Table of band gaps for crystals of space group P4mm

We now look at 7 crystals of space group P4mm. Their band gaps, as given below, come from HSE06@PBE calculations carried out in GPAW 26.7.0. The crystal structures were not relaxed with the same method. That step had already been done with rVV10. The mean atomic mass follows from the formula and does not depend on the calculations.

| crystal | band gap (eV) | mean atomic mass (u) |
|---|---|---|
| SnPbO2 | 1.4 | 89 |
| CdSn3O4 | 1.2 | 67 |
| GeSn3O4 | 1.2 | 62 |
| SrSnO2 | 1.6 | 60 |
| BaSnO2 | 1.3 | 72 |
| CaSnO2 | 2.1 | 48 |
| GeSnO2 | 1.6 | 56 |

Crystals with a larger band gap mostly have a lower mean atomic mass, although this is a tendency rather than a strict rule. Not every pair follows this. Although SnPbO2 has a larger band gap than GeSn3O4 (1.4 eV against 1.2 eV), its mean atomic mass is higher (89 u against 62 u).